### Crystals of three elements and their density and mean nearest-neighbour distance

The table below holds 7 crystals of three elements. Its columns give the density and mean nearest-neighbour distance. The values come from calculations with PBE in VASP 6.6.1. Unlike the other columns, the mean atomic mass is not computed. It is taken from the formula.

| crystal | density (g/cm³) | mean atomic mass (u) | mean nearest-neighbour distance (Å) |
|---|---|---|---|
| Cs2IF (P4/mbm) | 4.0 | 103 | 3.1947 |
| Ga4Te3S (Cmmm) | 5.3 | 87 | 2.7458 |
| ScNiBi (half-Heusler) | 8.5 | 104 | 2.7117 |
| Lu3ZrS4 (Pm-3m) | 8.1 | 93 | 2.6762 |
| InNi3Sn3 (Cm) | 8.3 | 92 | 2.6035 |
| V2GaP (P6_3/mmc) | 5.7 | 51 | 2.3851 |
| Al4BAs5 (R3m) | 3.7 | 49 | 2.3690 |

Cs2IF has the largest mean nearest-neighbour distance here, 3.1947 Å. Al4BAs5 has the smallest, 2.3690 Å. Crystals with a larger mean nearest-neighbour distance mostly have a higher mean atomic mass as well. This is a tendency, not a strict rule. Compare Ga4Te3S with Lu3ZrS4. The mean nearest-neighbour distance of Ga4Te3S is larger, 2.7458 Å against 2.6762 Å. But the mean atomic mass of Ga4Te3S is lower, 87 u against 93 u.